For 9 vanadium-doped crystals, I calculated the maximum atomic spin moment, distance to the site's neighbours and gap between filled and empty levels with PBEsol as implemented in the unnamed code. The results are collected in the following table.

\begin{tabular}{lrrrrr}
\hline
crystal & crystal structure & defect & max. spin moment of an atom (μB) & mean distance to neighbours (Å) & gap between filled and empty levels (eV) \\
\hline
MgCdSn2O6 & R3 & V-doped, cell of 40 atoms & 0.7 & 1.96 & 0.000 \\
K3NaSe2O8 & P-3m1 & V-doped, cell of 42 atoms & 0.3 & 1.71 & 0.000 \\
HfTi3O8 & C222 & V-doped, cell of 36 atoms & 0.7 & 1.94 & 0.000 \\
TiNiO3 & R-3 & V-doped, cell of 40 atoms & 1.5 & 1.93 & 0.000 \\
ZnS & P6\_3mc & V-doped, cell of 32 atoms & 2.2 & 2.34 & 0.045 \\
Ba2SnO4 & I4/mmm & V-doped, cell of 35 atoms & 0.8 & 1.96 & 0.372 \\
GaP & zinc blende & V-doped, cell of 54 atoms & 1.6 & 2.34 & 0.476 \\
SiO2 & rutile & V-doped, cell of 48 atoms & 0.8 & 1.88 & 0.644 \\
MgO & rock salt & V-doped, cell of 54 atoms & 2.3 & 2.13 & 0.856 \\
\hline
\end{tabular}

Crystals with a larger maximum atomic spin moment tend to have a larger gap between filled and empty levels as well, although the trend is not without exceptions. The tendency does not hold for V-doped ZnS and V-doped SiO2. The maximum atomic spin moment of V-doped ZnS is larger (2.2 μB, against 0.8 μB for V-doped SiO2). Its gap between filled and empty levels is smaller (0.045 eV, against 0.644 eV).